### Calculated values: band gaps of crystals of space group P3m1

The following 8 crystals of space group P3m1 are shown with band gaps. The calculations used MS2 and were run in GPAW. The geometries come from an earlier relaxation with PBE. Unlike the other values, the mean atomic mass follows directly from the formula.

```
crystal    mean atomic mass (u)  band gap (eV)
Al2GaP3                    36.1            2.0
GaInSbAs                   95.3            0.0
ScAlN2                     25.0            3.3
AlGa2SbN2                  52.7            0.0
HgGeAsN                    90.5            0.0
SiC                        20.0            2.1
MgZn2O3                    33.8            1.2
Al2InP2N                   40.8            0.0
```

Crystals with a larger band gap mostly have a lower mean atomic mass. An exception is Al2GaP3. It has a larger band gap than MgZn2O3 (2.0 eV and 1.2 eV), yet a higher mean atomic mass (36.1 u and 33.8 u).